The volume per atom and density of crystals that contain gallium

The table below gives the volume per atom and density of 9 crystals that contain gallium. All values come from PBE calculations carried out in VASP 6.6.1.

\begin{tabular}{lrrr}
\hline
crystal & structure & volume per atom (Å³) & density (g/cm³) \\
\hline
Ga3In2 & I4/mmm & 24.8 & 5.9 \\
Sc2GaBiO2 & P-3m1 & 18.7 & 5.9 \\
Al3GaSb4 & Pmm2 & 30.2 & 4.4 \\
Ti4Ga & Im-3m & 20.0 & 4.3 \\
Ga4AsN3 & P-43m & 14.4 & 5.7 \\
GaIn2As3 & Imm2 & 27.7 & 5.2 \\
Ga4Bi3N & P-43m & 26.8 & 7.1 \\
Ga3C & Fm-3m & 15.6 & 5.9 \\
Ga2H3 & Fm-3m & 11.2 & 4.2 \\
\hline
\end{tabular}

For the density, Ga4Bi3N marks the upper end of the table at 7.1 g/cm³, and Ga2H3 marks the lower end at 4.2 g/cm³. We find no clear connection between the volume per atom and the density of these crystals. The density of a crystal equals the mean atomic mass divided by the volume per atom. With the mass in u and the volume in Å³, multiplying the quotient by 1.6605 gives the density in g/cm³.